The table below lists the change in volume per atom and distance to the site's neighbours of 13 point defects in crystals that contain oxygen, all of which were calculated with MACE-MPA-0 in MACE.

```
crystal,crystal structure,defect,change in volume (%),mean distance to neighbours (Å)
BaZrO3,P6_3/mmc,"N-doped, cell of 30 atoms",-0.360,2.16
KLaTi2O6,Pmm2,"Ba-doped, cell of 40 atoms",0.525,2.85
YTaO4,C2/c,25% Ti,-2.471,2.40
BaCaW2O8,I-4,"N-doped, cell of 24 atoms",-0.582,1.84
SnO2,P4_2/mnm,"N-doped, −0.8% biaxial strain in the (001) plane, cell of 24 atoms",0.189,2.05
SrCaAu4O8,I-4,12.5% Cl,7.022,2.34
SrTiO3,P4/mmm,"N-doped, +1% biaxial strain in the (001) plane, cell of 30 atoms",0.912,1.90
Mg3ZnO4,P3m1,"In-doped, cell of 32 atoms",2.538,2.11
GaIn3O6,R3,"Mg-doped, cell of 40 atoms",0.619,2.13
SiGeO4,Pmmm,"B-doped, cell of 36 atoms",-0.463,1.98
GeSnP4O14,P1,12.5% Si,0.978,1.63
Mg2Zn2CdO5,R3m,25% Fe,0.567,2.04
SiGe3O8,Cmmm,"Bi-doped, cell of 24 atoms",7.285,2.11
```

No evident connection between the distance to the site's neighbours and the change in volume per atom can be read from the table. At the upper end of the distance to the site's neighbours values stands Ba-doped KLaTi2O6 with 2.85 Å, and at the lower end stands GeSnP4O14 with 12.5% Si with 1.63 Å.

Although the distance to the site's neighbours is almost identical for Mg-doped GaIn3O6 (2.13 Å) and Bi-doped SiGe3O8 (2.11 Å), their change in volume per atom differs markedly, at 0.619 % against 7.285 %. If only the 3 crystals that contain germanium are considered, the average distance to the site's neighbours is 1.91 Å, whereas the other crystals give an average of 2.18 Å.